## Calculated density, formation energy, volume per atom and maximum atomic spin moment of crystals of three elements

The following 8 crystals of three elements are listed with their density, formation energy, volume per atom and maximum atomic spin moment, as calculated with PBE in the program GPAW.

```
crystal    structure  density (g/cm³)  formation energy (eV/atom)  volume per atom (Å³)  max. spin moment of an atom (μB)
MnPdSb         I-4m2              7.8                      -0.194                 20.16                              3.90
Mn3Au3Sn2       Amm2             11.2                       0.116                 18.39                              3.60
Ba3Cr2O8        R-3m              5.1                      -2.485                 16.22                              0.89
VSi3C4          P3m1              3.5                      -0.071                 10.86                              0.55
LiMn2S4       spinel              3.4                      -0.754                 17.18                              2.48
TiCoCu2         Pmmm              7.7                      -0.019                 12.54                              0.65
ZrVF6          Fm-3m              3.1                      -3.309                 17.12                              2.51
Fe4AsP          P4mm              7.5                      -0.214                 12.21                              2.16
```

There is a tendency for a higher density to go with a higher formation energy. One counterexample is Fe4AsP, whose density of 7.5 g/cm³ is higher than that of VSi3C4 (3.5 g/cm³), although its formation energy, -0.214 eV/atom, is lower than the -0.071 eV/atom of VSi3C4. The highest density in the table belongs to Mn3Au3Sn2 (11.2 g/cm³), the lowest to ZrVF6 (3.1 g/cm³).

Measured volumes are usually slightly smaller than those from PBE, and measured densities correspondingly slightly higher.